### Crystals that contain cadmium compared by transverse speed of sound, density and Young's modulus

The table below gathers 18 crystals that contain cadmium and gives their transverse speed of sound, density and Young's modulus, all calculated with PBEsol in the unnamed code.

<table>
<tr><th>crystal</th><th>transverse speed of sound (km/s)</th><th>density (g/cm³)</th><th>Young's modulus (GPa)</th></tr>
<tr><td>CdAg2SiSe4 (I-42m)</td><td>1.66</td><td>5.59</td><td>42.6</td></tr>
<tr><td>Y3CdN (Pm-3m)</td><td>3.23</td><td>6.02</td><td>152.4</td></tr>
<tr><td>CdAg2GeSe4 (I-42m)</td><td>1.60</td><td>5.79</td><td>41.0</td></tr>
<tr><td>ScCdGe (P6_3mc)</td><td>2.13</td><td>6.66</td><td>80.5</td></tr>
<tr><td>BeCd4Se5 (I-4)</td><td>1.89</td><td>5.59</td><td>53.6</td></tr>
<tr><td>Cd4SO3 (Pm-3m)</td><td>2.47</td><td>7.51</td><td>122.4</td></tr>
<tr><td>RbCdF3 (cubic perovskite)</td><td>2.21</td><td>4.93</td><td>64.2</td></tr>
<tr><td>Mg2Cd2TeSe3 (R3m)</td><td>1.76</td><td>4.61</td><td>39.0</td></tr>
<tr><td>MgCdS2 (P-3m1)</td><td>2.52</td><td>4.44</td><td>75.6</td></tr>
<tr><td>MgCdSeS (Cm)</td><td>1.97</td><td>4.06</td><td>43.0</td></tr>
<tr><td>ZnCdHgS3 (Imm2)</td><td>1.91</td><td>5.73</td><td>56.6</td></tr>
<tr><td>ZnCd2Hg2S5 (Cm)</td><td>1.79</td><td>5.96</td><td>52.4</td></tr>
<tr><td>MgBe4CdTe6 (P3)</td><td>2.22</td><td>5.07</td><td>64.2</td></tr>
<tr><td>CdSnAsP (R3m)</td><td>2.02</td><td>5.26</td><td>57.2</td></tr>
<tr><td>CdTe (R3m)</td><td>1.54</td><td>5.83</td><td>37.4</td></tr>
<tr><td>ZnCdO2 (P4/mmm)</td><td>2.67</td><td>7.58</td><td>146.0</td></tr>
<tr><td>CdCu2SnSe2S2 (Fmm2)</td><td>2.07</td><td>5.41</td><td>62.5</td></tr>
<tr><td>Cd4HgTe3Se2 (R3m)</td><td>1.51</td><td>6.22</td><td>38.4</td></tr>
</table>

Broadly speaking, a higher transverse speed of sound goes hand in hand with a higher Young's modulus in this table. MgCdSeS and BeCd4Se5 go against the tendency: MgCdSeS has the higher transverse speed of sound of the two (1.97 km/s against 1.89 km/s), while its Young's modulus is lower (43.0 GPa against 53.6 GPa). Another counterexample comes from MgBe4CdTe6 and ScCdGe. Although MgBe4CdTe6 has a higher transverse speed of sound (2.22 km/s versus 2.13 km/s), its Young's modulus is lower than that of ScCdGe, at 64.2 GPa against 80.5 GPa. Cd4HgTe3Se2 has the lowest transverse speed of sound in the table (1.51 km/s), and Y3CdN the highest (3.23 km/s). A mean transverse speed of sound of 1.78 km/s for the 7 crystals that contain selenium stands against 2.25 km/s for all the others.

Calculations of this kind cannot tell whether all of these crystals can actually be made, and some of them exist only on paper.